# Crystals of space group R3 that contain hydrogen: calculated heat capacity at 300 K and lattice parameter c

Table 1 gives calculated values of heat capacity at 300 K and lattice parameter c for 10 crystals of space group R3 that contain hydrogen. The calculations used PET-OMAD-S and were run in UPET.

<table>
<tr><th>crystal</th><th>isobaric heat capacity at 300 K (J/(K·mol of atoms))</th><th>c (Å)</th></tr>
<tr><td>Ca3Ga3Ge2SnH3</td><td>20.25</td><td>14.10</td></tr>
<tr><td>Ca3Ga3GeSn2H3</td><td>20.57</td><td>14.25</td></tr>
<tr><td>Sr3Ga3Si2GeH3</td><td>19.54</td><td>14.54</td></tr>
<tr><td>Sr3Ga3SiGe2H3</td><td>19.76</td><td>14.57</td></tr>
<tr><td>BaSr2Al3Si3H3</td><td>18.71</td><td>14.73</td></tr>
<tr><td>BaSr2Al3Ge3H3</td><td>19.40</td><td>14.83</td></tr>
<tr><td>Ba2SrAl3Si3H3</td><td>18.76</td><td>15.01</td></tr>
<tr><td>Ba2SrAl3Ge3H3</td><td>19.43</td><td>15.10</td></tr>
<tr><td>Ba3Al3Si2GeH3</td><td>18.97</td><td>15.26</td></tr>
<tr><td>Ba3Al3SiGe2H3</td><td>19.18</td><td>15.29</td></tr>
</table>

At 20.57 J/(K·mol of atoms), the heat capacity at 300 K of Ca3Ga3GeSn2H3 is the highest in the set. At 18.71 J/(K·mol of atoms), that of BaSr2Al3Si3H3 is the lowest. Where the heat capacity at 300 K is higher, the lattice parameter c is usually smaller. Ba2SrAl3Ge3H3 runs against this tendency when compared with BaSr2Al3Si3H3. Its heat capacity at 300 K is higher, with 19.43 J/(K·mol of atoms) as opposed to 18.71 J/(K·mol of atoms). Its lattice parameter c, however, is larger, with 15.10 Å as opposed to 14.73 Å. A mean heat capacity at 300 K of 20.03 J/(K·mol of atoms) is found for the 4 crystals that contain gallium. The other crystals give a mean of 19.07 J/(K·mol of atoms).